This table holds calculated mean nearest-neighbour distance and net spin moment per atom for 10 films that contain aluminium. The method was PBE, and the program was the unnamed code.

| crystal | crystal structure | film | mean nearest-neighbour distance (Å) | net moment per atom (μB) |
|---|---|---|---|---|
| AlFe6AsN2(100) | I-42m | 10.4 Å | 1.97 | 0.76 |
| Hf5Mn2Al3(11-20) | – | 8 Å, Mn at the surface | 2.71 | 0.51 |
| Mn4Al2PbSb(100) | – | 10 Å, Pb at the surface | 2.58 | 1.40 |
| Ti2AlHg(110) | – | 8 Å, Hg at the surface | 2.82 | 0.09 |
| Al6CoIr5(010) | Cmmm | 12.7 Å | 2.53 | 0.02 |
| Al4Co2Cu3(100) | – | 9 Å, Co at the surface | 2.32 | 0.13 |
| Mn4Al6Co5Ni5(110) | – | 10 Å, Mn at the surface | 2.45 | 0.89 |
| TiAlO3(11-20) | R-3 | 9.9 Å | 1.87 | 0.20 |
| KEuAl2Au2(010) | Cm | 4.9 Å | 2.79 | 1.22 |
| Mn2AlSb(100) | – | 10 Å, Sb at the surface | 2.56 | 1.30 |

- In this set, the mean nearest-neighbour distance does not follow the net spin moment per atom.
- The 4 crystals that contain manganese have a mean net spin moment per atom of 1.02 μB. The rest average 0.40 μB.
- Top of the range in net spin moment per atom: Mn4Al2PbSb(100), 1.40 μB. Bottom: Al6CoIr5(010), 0.02 μB.